Ran 11 crystals of space group C2/m that contain oxygen in the unnamed plane-wave code with r2SCAN. The table lists the resulting effective electron masses. Mean atomic mass is not a calculated result. It follows from the formula.

| crystal | electron mass (mₑ) | mean atomic mass (u) |
|---|---|---|
| AlIn2Cu3O6 | 0.543 | 45 |
| GaInO3 | 0.214 | 47 |
| ZrSiGe2O8 | 0.425 | 33 |
| Mg2VO3 | 0.414 | 25 |
| Mg2ZnHg3O6 | 0.448 | 68 |
| Mg5Cd2O7 | 0.306 | 33 |
| Bi4AsIO4 | 0.169 | 110 |
| LaScO3 | 1.473 | 46 |
| GeSn3O8 | 0.219 | 46 |
| Sr4AlSbO8 | 0.500 | 45 |
| NaAu7O4 | 1.435 | 122 |

Effective electron mass runs from 0.169 mₑ for Bi4AsIO4 up to 1.473 mₑ for LaScO3. Checked effective electron mass against mean atomic mass. No clear relation in this set.